The shear modulus, density, bulk modulus and elastic constant C11 below were calculated for 13 crystals that contain silicon with PET-OMat-S, using UPET 0.3.1.

```
crystal,shear modulus (GPa),density (g/cm³),bulk modulus (GPa),C11 (GPa)
Na6SiS (P-6m2),4,1.60,19,26.6
CoNiRu2Si8 (P4mm),44,5.33,155,186.0
Si11Sn (R3),54,2.76,80,155.9
CoPd2RuSi8 (R-3m),38,5.50,145,199.5
SiSn2O4 (spinel),25,5.48,121,168.1
FeSi2 (P4/mmm),112,4.95,173,318.4
NbWSi2 (R-3m),64,8.39,161,248.2
Si3Ge2Sn2C3 (R3m),59,4.89,99,174.8
Ni5Ru3Si2Ge2 (P3m1),54,9.01,204,328.8
Zr5TaSi2C4 (P-3m1),107,6.92,171,308.9
Hf5TaSi2C4 (P-3m1),118,11.38,189,330.3
CoNiSi2Ge2 (R-3m),40,6.26,140,194.7
BaSrSi4 (P-3m1),36,3.79,52,111.8
```

Of all entries, Ni5Ru3Si2Ge2 has the highest bulk modulus (204 GPa) and Na6SiS the lowest bulk modulus (19 GPa). Where the bulk modulus is higher, the elastic constant C11 is usually higher too. Not all crystals follow this. CoNiRu2Si8 has a higher bulk modulus than CoPd2RuSi8 (155 GPa against 145 GPa) but a lower elastic constant C11 (186.0 GPa against 199.5 GPa). These calculations say nothing about whether each crystal can be made, and some of them have only been proposed on paper.